### Crystals that contain fluorine: calculated maximum zone-centre phonon frequency without LO shift, shear modulus and bulk modulus

I ran SevenNet-0 calculations in SevenNet for 17 crystals that contain fluorine, and the table gives the resulting maximum zone-centre phonon frequency without LO shift, shear modulus and bulk modulus.

```
crystal           structure  max. phonon at Γ, no LO shift (cm⁻¹)  shear modulus (GPa)  bulk modulus (GPa)
KTlSnF6                P3m1                                 518.3                 8.89                  24
CsNaBeF4               P6_3                                 810.0                 9.58                  23
RbCdF3     cubic perovskite                                 357.5                22.15                  54
MgCdNF                 P3m1                                 524.5                19.64                  67
LiMgAlF6              P-31c                                 629.6                48.77                  80
NaBiF4                 R-3m                                 406.4                22.65                  46
HfNF                 Pmn2_1                                 812.3                50.99                 137
KSbF6                 Fm-3m                                 617.3                 1.18                   7
ScAgF4                 R-3m                                 447.1                13.01                  73
PrYO2F2                 R3m                                 439.7                54.04                 117
SrEuNF                  R3m                                 369.6                31.70                  60
Na5LiF6               P-3m1                                 446.1                25.71                  50
Na2YTe2F               Cmmm                                 162.1                15.90                  30
CaTiO2F2                R3m                                 718.6                28.59                 126
NaZn2TlF6              Pmm2                                 437.1                25.58                  64
SrCaNF                  R3m                                 418.5                25.53                  59
NaScF4                 R-3m                                 454.9                28.01                  61
```

In terms of bulk modulus, HfNF was at the top with 137 GPa and KSbF6 at the bottom with 7 GPa. There was a general tendency for a higher shear modulus to go with a higher bulk modulus. Na5LiF6 and ScAgF4 did not fit this. The shear modulus of Na5LiF6 was higher (25.71 GPa against 13.01 GPa), but its bulk modulus was lower, 50 GPa against 73 GPa.